We calculated the Poisson's ratio and maximum zone-centre phonon frequency without LO shift for 14 crystals that contain silver and collected the results in the table below. The method was PET-MAD-S 1.6, and the program was UPET.

```
crystal                   Poisson's ratio  max. phonon at Γ, no LO shift (cm⁻¹)
InAgCl2 (R-3m)                      0.431                                   177
CsAgF2 (P4/mmm)                     0.411                                   290
In3Ag3PbSb (Pm)                     0.392                                   168
AgInTe2 (I-42d)                     0.378                                   159
AgAuPt2 (P2/m)                      0.377                                   199
Ag2Pt3 (C2/m)                       0.377                                   185
Ag2AuPd (Pmm2)                      0.365                                   173
CuAgSn (R3m)                        0.364                                   187
AgInTe2 (P-4m2)                     0.364                                   172
LiMgAgSn (F-43m)                    0.356                                   317
AlCd2AgSe4 (I-42m)                  0.355                                   342
AgWO3 (cubic perovskite)            0.339                                   622
AlCuAgPt (Pmmm)                     0.332                                   245
AlAgTe2O8 (P2/c)                    0.327                                   797
```

The Poisson's ratio and the maximum zone-centre phonon frequency without LO shift tended to move in opposite directions. Crystals whose Poisson's ratio was higher mostly had a maximum zone-centre phonon frequency without LO shift that was lower. The trend did not hold for every pair. CsAgF2 had the higher Poisson's ratio (0.411 against 0.364), yet its maximum zone-centre phonon frequency without LO shift (290 cm⁻¹) was higher than that of AgInTe2 (P-4m2) (172 cm⁻¹). Averaged over the 3 crystals that contain aluminium, the Poisson's ratio was 0.338. Averaged over the others, it was 0.378.